For 10 films with (010) faces, the electron affinity, surface energy, ionisation energy and minimum direct gap given here were computed with PBEsol, using Quantum ESPRESSO.

| crystal | crystal structure | film | electron affinity (eV) | surface energy (J/m²) | ionisation energy (eV) | minimum direct gap (eV) |
|---|---|---|---|---|---|---|
| Sb2Te2Se(010) | C2/m | 6.3 Å | 4.328 | 0.36 | 4.595 | 0.279 |
| PtGeO3(010) | Cc | 17.6 Å | 5.431 | 1.37 | 5.834 | 0.431 |
| Al3Ga2InAs6(010) | Cm | 6.1 Å | 5.007 | 0.76 | 5.256 | 0.444 |
| Al3In2As4P(010) | Imm2 | 8.2 Å | 4.224 | 0.72 | 5.144 | 1.307 |
| Al2GaInN4(010) | Cm | 6.4 Å | 4.071 | 1.79 | 5.675 | 1.608 |
| ZnCd3Se3S(010) | Cm | 8.3 Å | 4.165 | 0.28 | 5.865 | 1.700 |
| BaSn2PbS4(010) | C2/m | 4.2 Å | 2.450 | 0.24 | 4.390 | 1.980 |
| Li4TaAlO6(010) | Amm2 | 15.5 Å | 1.908 | 0.52 | 5.105 | 3.501 |
| ZrHfO4(010) | P2_1/c | 7.3 Å | 3.837 | 1.35 | 7.489 | 3.746 |
| Na2SO4(010) | Fddd | 9.8 Å | 2.120 | 0.41 | 6.595 | 4.475 |

Crystals with a larger minimum direct gap tend to have a smaller electron affinity, though the trend is not strict. Compare PtGeO3(010) with Sb2Te2Se(010). The former has the larger minimum direct gap, 0.431 eV against 0.279 eV, but its electron affinity is larger, 5.431 eV against 4.328 eV. The largest minimum direct gap in the set belongs to Na2SO4(010) (4.475 eV), and the smallest belongs to Sb2Te2Se(010) (0.279 eV).